## Results for point defects in crystals that contain niobium: distance to the site's neighbours, substitution energy and change in volume per atom

For 13 point defects in crystals that contain niobium we calculated distance to the site's neighbours, substitution energy and change in volume per atom with PBEsol, using VASP 6.6.1, and collected the results in the table.

| crystal | crystal structure | defect | mean distance to neighbours (Å) | substitution energy (eV) | change in volume (%) |
|---|---|---|---|---|---|
| Ta4NbC5 | C2/m | Ti-doped, cell of 30 atoms | 2.1987 | -0.856 | -0.6 |
| Nb2Cd3P4 | P-43m | Mg-doped, cell of 36 atoms | 2.4923 | -0.818 | -0.2 |
| TaNb2VN4 | Pmm2 | Hf-doped, cell of 32 atoms | 2.2005 | -0.330 | 0.5 |
| NbAs | I4_1md | Ti-doped, cell of 36 atoms | 2.5835 | -0.326 | -0.1 |
| NbP | I4_1md | Hf-doped, cell of 36 atoms | 2.5618 | -0.153 | 0.7 |
| TiNbAl6 | C2/m | Ga-doped, cell of 24 atoms | 2.8077 | -0.015 | -0.3 |
| YNbO4 | C2/c | Zr-doped, cell of 24 atoms | 2.0133 | 0.882 | 0.8 |
| NbAl2Ru | I-4m2 | Ag-doped, cell of 32 atoms | 2.8110 | 1.522 | 1.2 |
| TaNb4N5 | P-6m2 | S-doped, cell of 40 atoms | 2.3248 | 2.317 | 2.1 |
| Li2TaNbO6 | R3 | Mn-doped, cell of 40 atoms | 2.1747 | 3.053 | 1.4 |
| LaNbO4 | C2/c | Ca-doped, cell of 24 atoms | 2.4635 | 3.947 | -1.5 |
| Li7NbO6 | R3 | Hg-doped, cell of 28 atoms | 2.4019 | 5.469 | 8.1 |
| TaNbN | P31m | Cl-doped, cell of 27 atoms | 2.3160 | 5.761 | 3.4 |

Sorting the crystals by change in volume per atom leaves the distances to the site's neighbours without a clear trend. Averaged over the 5 crystals that contain tantalum, the distance to the site's neighbours is 2.2429 Å, against 2.5169 Å for the rest. No crystal here exceeds the distance to the site's neighbours of Ag-doped NbAl2Ru, which is 2.8110 Å, and none falls below that of Zr-doped YNbO4, which is 2.0133 Å. Here the defects carry no charge, and their energies refer to exchange of atoms with the pure elements.